## Minimum direct gap, maximum zone-centre phonon frequency without LO shift, volume per atom and minimum optical phonon frequency of crystals that contain antimony

Consider the 9 crystals that contain antimony in the table below, whose minimum direct gap, maximum zone-centre phonon frequency without LO shift, volume per atom and minimum optical phonon frequency have been obtained from PBE+D4 calculations run in CP2K.

| crystal | structure | minimum direct gap (eV) | max. phonon at Γ, no LO shift (cm⁻¹) | volume per atom (Å³) | min. optical phonon at Γ (cm⁻¹) |
|---|---|---|---|---|---|
| Ca4Sb2O | I4/mmm | 1.2 | 338 | 25.46 | 80 |
| InSbSe3 | R3m | 0.5 | 207 | 25.88 | 50 |
| B2SbAs | P-4m2 | 0.9 | 676 | 15.74 | 157 |
| InAlSb2 | I-42d | 0.6 | 313 | 32.01 | 40 |
| Al2SbAs | P-4m2 | 0.8 | 364 | 25.93 | 75 |
| AlBSbAs | P3m1 | 1.0 | 588 | 20.55 | 69 |
| SbO2 | C2/c | 2.0 | 695 | 13.25 | 81 |
| K3Sb | Fm-3m | 0.7 | 114 | 38.38 | 61 |
| Al2SbP | P3m1 | 0.3 | 421 | 24.43 | 65 |

Of all the crystals in the table, SbO2 has the largest minimum direct gap, 2.0 eV, and Al2SbP the smallest, 0.3 eV. The minimum direct gap and the minimum optical phonon frequency tend to rise together: where the minimum direct gap is larger, the minimum optical phonon frequency is usually higher too. A case that runs against it is Ca4Sb2O, whose minimum direct gap of 1.2 eV exceeds the 0.9 eV of B2SbAs, while its minimum optical phonon frequency of 80 cm⁻¹ is lower than the value for B2SbAs, 157 cm⁻¹. A second exception appears when InAlSb2 is compared with Al2SbP. InAlSb2 has the larger minimum direct gap (0.6 eV against 0.3 eV), yet its minimum optical phonon frequency of 40 cm⁻¹ is lower than the 65 cm⁻¹ found for Al2SbP.